The minimum direct gap and electron affinity given here for 13 films with (110) faces that contain nitrogen were obtained by calculation, using HSE06@PBE as implemented in GPAW 26.7.0. The crystal structures had been relaxed with PBE before these calculations were made.

```
crystal          crystal structure                     film  minimum direct gap (eV)  electron affinity (eV)
MgHfN2(110)                  I-42d                    3.4 Å                     2.36                    2.40
AlN(110)               zinc blende                    9.3 Å                     4.11                    2.78
YN(110)                  rock salt                    6.9 Å                     1.92                    1.64
BN(110)                zinc blende                    6.4 Å                     4.08                    3.79
NbNO(110)                   I4_1md                    8.4 Å                     3.12                    3.90
Al2Ga2PN3(110)                Fmm2                    9.5 Å                     1.79                    3.34
Li2Zn3InN3(110)                  –  10 Å, In at the surface                     1.74                    3.19
GaN(110)               zinc blende                    6.4 Å                     2.73                    4.03
GaInN2(110)                  I-42d                    5.1 Å                     1.56                    4.57
MgSiN2(110)                  I-42d                    9.8 Å                     4.05                    2.39
LiZnN(110)                       –  10 Å, Li at the surface                     1.49                    3.17
Si2N2O(110)                 Cmc2_1                    9.4 Å                     5.28                    2.60
NbN(110)                    I4_1md                    7.2 Å                     0.45                    2.35
```

The electron affinity ranges from 1.64 eV for YN(110) to 4.57 eV for GaInN2(110). The minimum direct gap does not follow the electron affinity in any clear way here.